For 7 crystals that contain barium, I computed the minimum direct gaps with VASP at the PBE level, and the results are collected in the following table. Before these calculations, I relaxed the crystal structures with LDA. The mean atomic mass in the table is not a result of the calculations but follows from the chemical formula.

```
crystal	mean atomic mass (u)	minimum direct gap (eV)
BaSrZrSnO6 (F-43m)	53.1	4.76
Ba2ScGaO4F2 (I4/mmm)	49.1	3.69
Ba3W2O9 (R-3c)	66.0	3.50
BaBiClO2 (Cmcm)	82.8	3.41
Ba2Cl2O (Ibam)	72.3	3.29
Ba2Br2O (Ibam)	90.1	3.25
Ba2I2O (Ibam)	108.9	3.03
```

Among these crystals, the minimum direct gap reaches its maximum of 4.76 eV for BaSrZrSnO6 and its minimum of 3.03 eV for Ba2I2O. Crystals with a higher mean atomic mass mostly have a smaller minimum direct gap. BaSrZrSnO6 does not fit this tendency: its mean atomic mass is higher than that of Ba2ScGaO4F2 (53.1 u against 49.1 u), yet its minimum direct gap is larger (4.76 eV against 3.69 eV). The minimum direct gap decreases steadily along Ba2Cl2O 3.29 eV, Ba2Br2O 3.25 eV, Ba2I2O 3.03 eV, where only one element changes, descending one group.